For 7 crystals that contain fluorine, the minimum optical phonon frequency and mean nearest-neighbour distance were calculated with PET-MAD-S 1.6, using UPET 0.3.1. The results are given in the table below.

| crystal | min. optical phonon at Γ (cm⁻¹) | mean nearest-neighbour distance (Å) |
|---|---|---|
| SrMgF4 (P4/nmm) | -128.0 | 2.3015 |
| Ba2SiGeF12 (C2/m) | -49.4 | 1.8779 |
| K2CdCl2F2 (I4/mmm) | -57.7 | 2.3690 |
| RbCdF3 (cubic perovskite) | 66.7 | 2.3864 |
| Li4CuF5 (R-3m) | -68.3 | 2.0241 |
| TaO2F (P4/mmm) | -104.8 | 1.9550 |
| BaLiF3 (cubic perovskite) | 142.6 | 2.1560 |

The largest mean nearest-neighbour distance in the table belongs to RbCdF3 (2.3864 Å), and the smallest belongs to Ba2SiGeF12 (1.8779 Å). No consistent pattern links the minimum optical phonon frequency to the mean nearest-neighbour distance here. For reading the phonon table: a negative frequency is an imaginary one, and its presence means that this form of the structure is not stable.